The table lists the elastic constant C44, volume per atom and Poisson's ratio of 15 crystals of space group P4/mmm, calculated with SevenNet-l3i5 in SevenNet 0.13.0.

| crystal | C44 (GPa) | volume per atom (Å³) | Poisson's ratio |
|---|---|---|---|
| CsRbBr2 | 3 | 39.8 | 0.31 |
| Ba6GaBiO2 | 12 | 34.0 | 0.31 |
| GeSnS2 | 16 | 22.7 | 0.30 |
| NbSeF2 | 22 | 21.5 | 0.32 |
| Ca2ZnCdS4 | 26 | 21.4 | 0.28 |
| Mg2ZnCdS4 | 39 | 18.6 | 0.30 |
| Al4NiCu | 46 | 15.9 | 0.34 |
| BaHf2PbO6 | 73 | 14.6 | 0.27 |
| KLaHf2O6 | 72 | 14.0 | 0.27 |
| Ba2TaRuO6 | 73 | 13.8 | 0.30 |
| Ba2TiNbO6 | 83 | 13.8 | 0.27 |
| NbNi2Rh | 84 | 13.5 | 0.38 |
| CaTaNO2 | 89 | 13.1 | 0.27 |
| HfTiCN | 149 | 11.2 | 0.24 |
| LaScAl2O6 | 90 | 10.3 | 0.30 |

In general, a higher elastic constant C44 goes with a smaller volume per atom in this table, although the relation does not hold for every pair. An exception to this tendency is BaHf2PbO6: its elastic constant C44 is higher than that of KLaHf2O6 (73 GPa against 72 GPa), yet its volume per atom is larger (14.6 Å³ against 14.0 Å³).